Calculations with PW91 in GPAW supply the electron affinity, band gap and ionisation energy of 8 films that contain tin, and these values make up the table below. All structures entered the calculations in the form obtained from an earlier relaxation with PBEsol.

| crystal | crystal structure | film | electron affinity (eV) | band gap (eV) | ionisation energy (eV) |
|---|---|---|---|---|---|
| Si3GeSn2(100) | Imm2 | 8.2 Å, H-capped | 3.478 | 1.0 | 4.46 |
| Si3Ge2Sn(010) | Imm2 | 8.1 Å, H-capped | 3.591 | 0.9 | 4.48 |
| MgZn2SnO4(010) | – | 11 Å, Sn at the surface | 3.279 | 2.1 | 5.39 |
| Si5Sn(010) | Imm2 | 17.8 Å, H-capped | 3.820 | 0.5 | 4.34 |
| SnPb2TeSe2(010) | Immm | 13.1 Å | 3.469 | 0.4 | 3.91 |
| GeSnO4(010) | Cmmm | 9.8 Å | 6.209 | 0.9 | 7.08 |
| SnO2(001) | rutile | 4.8 Å | 5.731 | 0.5 | 6.28 |
| SnSiO4(010) | Cmmm | 6.4 Å | 5.811 | 1.6 | 7.43 |

Of the crystals in the table, GeSnO4(010) has the largest electron affinity, at 6.209 eV, and MgZn2SnO4(010) the smallest, at 3.279 eV. A general tendency may be observed here: the larger the electron affinity, the higher, as a rule, the ionisation energy. The tendency does not hold in every case. Compare Si5Sn(010) and MgZn2SnO4(010): the former has the larger electron affinity (3.820 eV against 3.279 eV), but its ionisation energy is lower (4.34 eV against 5.39 eV). For the 4 crystals that contain oxygen, the mean electron affinity amounts to 5.258 eV, compared with 3.590 eV for the remainder of the table.